Calculated band gap and effective electron mass of crystals that contain sulfur

This entry covers 10 crystals that contain sulfur. Their band gap and effective electron mass were calculated with GLLB-SC, using GPAW. The geometries used here come from an earlier relaxation with r2SCAN. The column of mean atomic mass comes from the formula, not from the calculations.

| crystal | structure | mean atomic mass (u) | band gap (eV) | electron mass (mₑ) |
|---|---|---|---|---|
| Ca2MgS3 | P-3m1 | 33 | 4.81 | 0.5 |
| Sr2SnS4 | Ama2 | 60 | 4.59 | 0.6 |
| Cu2S | Pn-3m | 53 | 3.88 | 0.3 |
| Zn4SeS3 | Cm | 55 | 3.09 | 0.2 |
| Cs2S3 | Cmc2_1 | 72 | 3.01 | 0.8 |
| Sn2TeS3 | C2 | 77 | 2.81 | 0.4 |
| MgCd5SeS5 | Cm | 69 | 2.54 | 0.2 |
| CdPbSeS | P6_3mc | 108 | 2.20 | 0.3 |
| CaZnHgS3 | P3m1 | 67 | 1.82 | 0.2 |
| PbS | rock salt | 120 | 1.15 | 0.2 |

The band gap ranges from 1.15 eV for PbS to 4.81 eV for Ca2MgS3. Where the mean atomic mass is higher, the band gap is mostly smaller. Sn2TeS3 has a higher mean atomic mass than CaZnHgS3, at 77 u against 67 u. Yet its band gap is larger, at 2.81 eV against 1.82 eV. The calculations say nothing about whether these crystals can be made. Some have only been computed.